Computed mean nearest-neighbour distance and surface energy of films with (111) faces

We calculated the mean nearest-neighbour distance and surface energy of 12 films with (111) faces with PBEsol in VASP. The table gives the values.

| crystal | crystal structure | film | mean nearest-neighbour distance (Å) | surface energy (J/m²) |
|---|---|---|---|---|
| LaSn3(111) | Cu3Au type | 13.7 Å | 3.27 | 0.651 |
| Ru2P(111) | antifluorite | 12.7 Å | 2.36 | 2.076 |
| TiZn3(111) | Cu3Au type | 8.9 Å | 2.62 | 1.601 |
| LiGa3(111) | Cu3Au type | 9.3 Å | 2.79 | 0.628 |
| PbF2(111) | fluorite | 3.4 Å | 2.54 | 0.339 |
| Al2Cu(111) | antifluorite | 6.6 Å | 2.44 | 1.388 |
| Te(111) | Pm-3m | 10.9 Å | 3.08 | 0.352 |
| NiCu3(111) | Cu3Au type | 4.1 Å | 2.42 | 1.825 |
| Ag(111) | fcc | 11.7 Å | 2.86 | 0.960 |
| NiAu3(111) | Cu3Au type | 4.6 Å | 2.65 | 1.166 |
| ScIn3(111) | Cu3Au type | 10.3 Å | 3.07 | 0.724 |
| TiAl2(111) | fluorite | 17.8 Å | 2.63 | 1.390 |

A larger mean nearest-neighbour distance tended to go with a lower surface energy in this set. Comparing Ag(111) with PbF2(111) went against the tendency: the mean nearest-neighbour distance of Ag(111) was larger (2.86 Å against 2.54 Å), yet its surface energy was higher (0.960 J/m² against 0.339 J/m²).